### Crystals that contain selenium: density and volume per atom

To get a feel for how such data can be read, we start from a table of 13 crystals that contain selenium. Their density and volume per atom were calculated with PBE in VASP 6.6.1. The mean atomic mass is listed only for comparison, since it can be found from the formula without any calculation.

```json
[
  {"crystal": "Si4Se (P-3m1)", "density (g/cm³)": 3.6, "mean atomic mass (u)": 38.3, "volume per atom (Å³)": 17.6},
  {"crystal": "NbPdSe4 (P4/mmm)", "density (g/cm³)": 6.2, "mean atomic mass (u)": 85.9, "volume per atom (Å³)": 23.0},
  {"crystal": "Zn2CdSeS2 (P4/mmm)", "density (g/cm³)": 4.5, "mean atomic mass (u)": 64.4, "volume per atom (Å³)": 23.6},
  {"crystal": "MgCd3Se4 (Pm-3m)", "density (g/cm³)": 5.9, "mean atomic mass (u)": 84.7, "volume per atom (Å³)": 23.9},
  {"crystal": "HgSe2 (R-3m)", "density (g/cm³)": 8.1, "mean atomic mass (u)": 119.5, "volume per atom (Å³)": 24.4},
  {"crystal": "Cd2Se5 (R-3m)", "density (g/cm³)": 5.8, "mean atomic mass (u)": 88.5, "volume per atom (Å³)": 25.4},
  {"crystal": "Sn4SeS3 (I4/mmm)", "density (g/cm³)": 5.2, "mean atomic mass (u)": 81.2, "volume per atom (Å³)": 25.8},
  {"crystal": "Sn2SeS3 (I4/mmm)", "density (g/cm³)": 4.2, "mean atomic mass (u)": 68.8, "volume per atom (Å³)": 27.0},
  {"crystal": "Hg2Se (antifluorite)", "density (g/cm³)": 9.3, "mean atomic mass (u)": 160.1, "volume per atom (Å³)": 28.4},
  {"crystal": "Sn2Pb3Se5 (R-3m)", "density (g/cm³)": 7.1, "mean atomic mass (u)": 125.4, "volume per atom (Å³)": 29.2},
  {"crystal": "Sn4Se3 (R-3m)", "density (g/cm³)": 5.7, "mean atomic mass (u)": 101.7, "volume per atom (Å³)": 29.8},
  {"crystal": "HfSn2Se6 (P1)", "density (g/cm³)": 5.3, "mean atomic mass (u)": 98.9, "volume per atom (Å³)": 30.8},
  {"crystal": "Tl2Se (P4/mmm)", "density (g/cm³)": 7.0, "mean atomic mass (u)": 162.6, "volume per atom (Å³)": 38.7}
]
```

There is a clear trend between the volume per atom and the mean atomic mass. On the whole, the crystals with a larger volume per atom also show a higher mean atomic mass. We should not expect the rule to hold for every pair. For Sn2SeS3 and NbPdSe4, the volume per atom values are 27.0 Å³ and 23.0 Å³, so Sn2SeS3 has the larger one, but the mean atomic mass values are 68.8 u and 85.9 u, and the mean atomic mass of Sn2SeS3 is lower. Reading down the column, we find that the volume per atom is largest for Tl2Se, at 38.7 Å³, and smallest for Si4Se, at 17.6 Å³.